The table lists the density and lattice parameter a of 8 crystals of space group Pm-3n, calculated with AM05 in Quantum ESPRESSO 7.5. Mean atomic masses come directly from the formulas, not from the calculations.

```
crystal  density (g/cm³)  mean atomic mass (u)  a (Å)
Ta3Au             17.735                   185  5.174
Ta3Sb             15.357                   166  5.238
V3Pb               9.857                    90  4.950
AlRu3             10.032                    83  4.781
AlMo3              8.808                    79  4.915
V3Ge               7.223                    56  4.698
AlCu3              7.465                    54  4.592
V3Si               5.994                    45  4.645
```

Crystals with a larger lattice parameter a mostly have a higher mean atomic mass as well. The tendency does not hold for Ta3Sb and Ta3Au. With a lattice parameter a of 5.238 Å against 5.174 Å, Ta3Sb still has a mean atomic mass of 166 u, which is lower than the 185 u of Ta3Au. The lattice parameter a is largest for Ta3Sb and smallest for AlCu3, with values of 5.238 Å and 4.592 Å.